The minimum direct gaps of 13 crystals that contain carbon, calculated at the GLLB-SC level with GPAW, are listed in the table. The crystal structures had been relaxed beforehand with HSE06. The mean atomic mass column is determined by the formula of each crystal, not by the calculations.

```
crystal,mean atomic mass (u),minimum direct gap (eV)
K2CO3 (P6_3/mcm),23.03,8.5
Na2CO3 (P6_3/mcm),17.66,8.3
Na2CO3 (P6_3/mmc),17.66,7.6
Li2CO3 (P6_3/mcm),12.31,7.4
MgCN2 (R-3m),16.08,7.2
Y2C3N6 (C2/m),27.08,5.1
ZnCN2 (R-3m),26.35,4.8
SiC (P6_3mc),20.05,4.7
Hf2CN4 (P-3m1),60.72,4.4
SiC (P3m1),20.05,4.1
CuCSN (P6_3mc),30.41,4.1
Si3GeC2 (Cmc2_1),30.15,2.3
Sc2SeC (R3m),45.22,1.9
```

- Crystals with a higher mean atomic mass tend to show a smaller minimum direct gap.
- This tendency is not followed by K2CO3 and MgCN2. Although the mean atomic mass of K2CO3 is higher (23.03 u against 16.08 u), its minimum direct gap of 8.5 eV is larger than the 7.2 eV of MgCN2.
- The minimum direct gap increases monotonically in the series Li2CO3 7.4 eV, Na2CO3 (P6_3/mcm) 8.3 eV, K2CO3 8.5 eV, which differs only in one element taken from successive periods of the same group.
- A mean minimum direct gap of 8.0 eV is found for the 4 crystals that contain oxygen, and of 4.3 eV for the others.